Calculations with SevenNet-l3i5 in SevenNet gave density and bulk modulus for 10 crystals that contain aluminium, as tabulated below.

<table>
<tr><th>crystal</th><th>structure</th><th>density (g/cm³)</th><th>bulk modulus (GPa)</th></tr>
<tr><td>ScZrHf3AlN2</td><td>P3m1</td><td>9.04</td><td>127.2</td></tr>
<tr><td>Al2GaInSb2As2</td><td>Pm</td><td>4.65</td><td>51.7</td></tr>
<tr><td>Al3Te2S</td><td>P-3m1</td><td>4.67</td><td>55.6</td></tr>
<tr><td>AlInCu2O4</td><td>P-31m</td><td>5.72</td><td>150.7</td></tr>
<tr><td>TiAlGa2O6</td><td>R3</td><td>5.17</td><td>206.5</td></tr>
<tr><td>AlCoAg</td><td>R3m</td><td>7.18</td><td>132.5</td></tr>
<tr><td>Al3GaO6</td><td>R3</td><td>4.52</td><td>220.5</td></tr>
<tr><td>Ti3NbAl2C2</td><td>P-3m1</td><td>4.60</td><td>145.1</td></tr>
<tr><td>Ga3AlN4</td><td>Pm</td><td>5.30</td><td>176.6</td></tr>
<tr><td>Y3AlF12</td><td>Im-3m</td><td>2.86</td><td>81.2</td></tr>
</table>

Values of density range from 2.86 g/cm³ for Y3AlF12 to 9.04 g/cm³ for ScZrHf3AlN2. In this table, density and bulk modulus show no clear relation. Al2GaInSb2As2 and Ti3NbAl2C2 have nearly the same density, 4.65 g/cm³ and 4.60 g/cm³, but clearly different bulk modulus: 51.7 GPa against 145.1 GPa. Some of these crystals exist only on paper. Calculations of this kind cannot show whether all of them can be made.